### Lattice parameter a and maximum zone-centre phonon frequency without LO shift, computed for crystals of the CsCl type

Values of lattice parameter a and maximum zone-centre phonon frequency without LO shift for 10 crystals of the CsCl type are given below. They were computed with the unnamed plane-wave code using r2SCAN. Mean atomic masses are obtained from the formulas and are independent of the calculations.

| crystal | a (Å) | max. phonon at Γ, no LO shift (cm⁻¹) | mean atomic mass (u) |
|---|---|---|---|
| MgCd | 3.471 | 186.3 | 68 |
| HfRu | 3.231 | 169.6 | 140 |
| VPt | 3.113 | 160.2 | 123 |
| ZrRu | 3.260 | 187.3 | 96 |
| CuPd | 2.980 | 213.1 | 85 |
| TiRu | 3.067 | 227.7 | 74 |
| AgRu | 3.126 | 221.1 | 104 |
| CoCu | 2.814 | 272.6 | 61 |
| NiPt | 2.956 | 214.2 | 127 |
| CoSi | 2.763 | 291.2 | 44 |

Crystals with a larger lattice parameter a tend to have a lower maximum zone-centre phonon frequency without LO shift. One exception: lattice parameter a is 3.260 Å for ZrRu and 3.113 Å for VPt, while maximum zone-centre phonon frequency without LO shift is 187.3 cm⁻¹ for ZrRu and 160.2 cm⁻¹ for VPt, so the maximum zone-centre phonon frequency without LO shift of ZrRu is higher despite its larger lattice parameter a.